### Results for crystals of space group R32 that contain oxygen: band gaps

Below are 7 crystals of space group R32 that contain oxygen with their band gaps, as calculated in VASP with r2SCAN. We relaxed the structures with PBEsol first and then ran the calculations on them. Unlike the other columns, the mean atomic mass needs no calculation beyond the formula.

```
crystal	mean atomic mass (u)	band gap (eV)
LaRu2BiO6	65	0.00
MgSiO3	20	5.95
MgSnO3	38	2.95
BaHfTi2O6	51	0.00
HgGeO3	64	0.00
Ta2CuAgO6	63	0.90
MgGeO3	29	3.70
```

On the whole, the band gap and the mean atomic mass move in opposite directions: a larger band gap tends to come with a lower mean atomic mass. Ta2CuAgO6 and BaHfTi2O6 go the other way. Although the band gap of Ta2CuAgO6 (0.90 eV) is larger than that of BaHfTi2O6 (0.00 eV), the mean atomic mass of Ta2CuAgO6 (63 u) is higher than that of BaHfTi2O6 (51 u). In the series MgSiO3 5.95 eV, MgGeO3 3.70 eV, MgSnO3 2.95 eV, only one element changes, moving down a group, and the band gap goes down every time.